# Densities of states near the Fermi level of crystals that contain molybdenum from calculation

We calculated the densities of states near the Fermi level of 10 crystals that contain molybdenum with PBE, using GPAW, and collect the results in the table below. All calculations were performed on structures that had previously been relaxed with PBEsol. The column for the mean atomic mass contains values derived from the chemical formulae, not from the calculations.

```
crystal            mean atomic mass (u)  DOS within 0.2 eV of the Fermi level (states/eV per atom)
MoB2 (P6_3/mmc)                   39.19                                                      0.209
MoO2 (P4_2/mnm)                   42.65                                                      0.356
NbCrMo2N4 (P-6m2)                 49.10                                                      0.465
TaMoO4 (Cmmm)                     56.82                                                      0.550
NbMoBr2N2 (P-6m2)                 62.78                                                      0.882
Ni4Mo (I4/m)                      66.14                                                      1.026
CoRuMo4 (R-3m)                    90.63                                                      1.404
AgMo (Cmme)                      101.91                                                      0.609
WMo7 (P2/m)                      106.94                                                      0.633
PtMo3 (Pm-3n)                    120.73                                                      1.008
```

- Among the crystals considered, CoRuMo4 has the highest density of states near the Fermi level (1.404 states/eV per atom), whereas MoB2 has the lowest density of states near the Fermi level (0.209 states/eV per atom).
- For the majority of entries, a crystal whose density of states near the Fermi level is higher than that of another also has a higher mean atomic mass.
- For Ni4Mo and WMo7 the trend is reversed: Ni4Mo has the higher density of states near the Fermi level of the two (1.026 states/eV per atom against 0.633 states/eV per atom), while its mean atomic mass is lower (66.14 u against 106.94 u).
- A comparison of Ni4Mo and PtMo3 reveals a clear difference in mean atomic mass (66.14 u and 120.73 u) despite nearly equal values of the density of states near the Fermi level (1.026 states/eV per atom and 1.008 states/eV per atom).